# Crystals that contain sulfur compared by Young's modulus, Poisson's ratio and transverse speed of sound

Here we collect the Young's modulus, Poisson's ratio and transverse speed of sound of 6 crystals that contain sulfur. Every value was calculated with PBE+D3(BJ), using the unnamed plane-wave code.

```
crystal,structure,Young's modulus (GPa),Poisson's ratio,transverse speed of sound (km/s)
ScInCS,P3m1,56.9,0.35,2.3
ScInSiS,P3m1,59.3,0.32,2.4
YBiS2O,P4/nmm,83.3,0.31,2.3
As4Te3S3,R3m,63.8,0.26,2.1
Sb4Te3S3,C2/m,50.5,0.26,1.9
ZrHf2Te2S4,C2/m,54.5,0.21,1.9
```

- The mean transverse speed of sound is 2.0 km/s among the 3 crystals that contain tellurium, compared with 2.3 km/s among the rest.
- The Poisson's ratio and the transverse speed of sound mostly go up together in this table: a higher Poisson's ratio usually comes with a higher transverse speed of sound.
- ScInCS goes against this: its Poisson's ratio is higher than that of ScInSiS (0.35 against 0.32), yet its transverse speed of sound is lower (2.3 km/s against 2.4 km/s).